# The minimum direct gaps of crystals of space group R-3m that contain sulfur

The values in the table below are the minimum direct gaps of 6 crystals of space group R-3m that contain sulfur, calculated with LDA (VWN) using FLEUR MaX-R8.1. The geometries come from an earlier relaxation with r2SCAN, not from these calculations. The mean atomic mass follows from the formula of each crystal and is not one of the calculated results.

```
crystal  minimum direct gap (eV)  mean atomic mass (u)
Pb2TeS                      0.53                143.51
Pb2SeS                      0.29                131.36
CsPt2S3                     1.23                103.21
YTlS2                       2.32                 89.35
KPt2S3                      1.13                 87.57
CsLaS2                      2.49                 83.98
```

The minimum direct gap tends to move opposite to the mean atomic mass, in the sense that crystals whose mean atomic mass is higher mostly have a smaller minimum direct gap. Not every pair fits, though. Pb2TeS has a mean atomic mass of 143.51 u and Pb2SeS one of 131.36 u, so Pb2TeS is the one with the higher mean atomic mass, and still its minimum direct gap of 0.53 eV is larger than the 0.29 eV of Pb2SeS. No crystal in the table has a minimum direct gap above that of CsLaS2, which is 2.49 eV, or below that of Pb2SeS, which is 0.29 eV.